### Point defects in crystals that contain phosphorus, distance to the site's neighbours and change in volume per atom from calculation

The table lists the distance to the site's neighbours and change in volume per atom of 10 point defects in crystals that contain phosphorus, calculated with revTPSS in VASP.

```
crystal      crystal structure                      defect  mean distance to neighbours (Å)  change in volume (%)
Ga5Sb2As2P                Imm2                      10% Pb                            2.869                  3.96
Al3Ga3AsP5                  P1  Pb-doped, cell of 36 atoms                            2.699                  2.47
Ga3In3Sb4P2               C222  Pb-doped, cell of 24 atoms                            2.895                  1.51
WP                      I4_1md  Se-doped, cell of 36 atoms                            2.526                  0.80
BaCd2P2                  P-3m1   S-doped, cell of 30 atoms                            2.827                  0.79
Al5AsP4                    R3m                      20% Ge                            2.373                  0.45
Ga2PN                     P3m1  Ge-doped, cell of 36 atoms                            2.354                  0.40
Al2Ga4P3N3                  Cm                     16.7% C                            2.019                  0.01
Al3Ga2As3P2                 Cm                    16.7% Si                            2.367                 -0.96
CaCd2P2                  P-3m1   C-doped, cell of 30 atoms                            2.581                 -2.38
```

Crystals with a larger distance to the site's neighbours tend to have a larger change in volume per atom. Compared with Ge-doped Ga2PN, C-doped CaCd2P2 has a larger distance to the site's neighbours (2.581 Å against 2.354 Å), while its change in volume per atom is smaller (-2.38 % against 0.40 %).

Pb-doped Ga3In3Sb4P2 has the largest distance to the site's neighbours in the table (2.895 Å), and Al2Ga4P3N3 with 16.7% C has the smallest distance to the site's neighbours (2.019 Å). Averaged over the 4 crystals that contain aluminium, the distance to the site's neighbours is 2.365 Å. The other crystals average 2.675 Å.